The 12 crystals of four elements in the table below were calculated with PBE in VASP, and for each we give the mean nearest-neighbour distance and formation energy.

| crystal | structure | mean nearest-neighbour distance (Å) | formation energy (eV/atom) |
|---|---|---|---|
| Ag3Au7Sn2Bi3 | P3m1 | 2.8657 | 0.0151 |
| Ag2As2PBr | Pmn2_1 | 2.4850 | 0.0504 |
| Co5Ni3Si3Ge5 | Pm | 2.3166 | -0.3446 |
| YAlSi2O7 | C2 | 1.7139 | -3.0339 |
| Sr2ZrRuO6 | Pmm2 | 2.1759 | -2.5176 |
| CoPtRu2Si4 | Pm | 2.3817 | -0.6129 |
| Al2Ga3InN6 | Pm | 1.9411 | -0.6395 |
| Al4AgPtRu2 | R-3m | 2.6135 | -0.5715 |
| CaTi2PbO6 | Amm2 | 1.9692 | -2.7483 |
| Y2ZrHf2Ti3 | Fmm2 | 2.9934 | 0.1526 |
| CdHg4TeS4 | R3m | 2.6138 | -0.2059 |
| Nb2RuWO8 | Cmm2 | 1.9988 | -2.1289 |

Of all the entries, Y2ZrHf2Ti3 reaches the highest formation energy (0.1526 eV/atom), while YAlSi2O7 has the lowest formation energy (-3.0339 eV/atom). The formation energy and the mean nearest-neighbour distance largely go together in this set: a higher formation energy usually comes with a larger mean nearest-neighbour distance. One exception is given by Ag2As2PBr and CdHg4TeS4: the formation energy is higher for Ag2As2PBr (0.0504 eV/atom) than for CdHg4TeS4 (-0.2059 eV/atom), while the mean nearest-neighbour distance is smaller for Ag2As2PBr (2.4850 Å) than for CdHg4TeS4 (2.6138 Å). Of the crystals listed, 4 contain oxygen. Their formation energy averages -2.6072 eV/atom, against -0.2695 eV/atom for the remaining ones.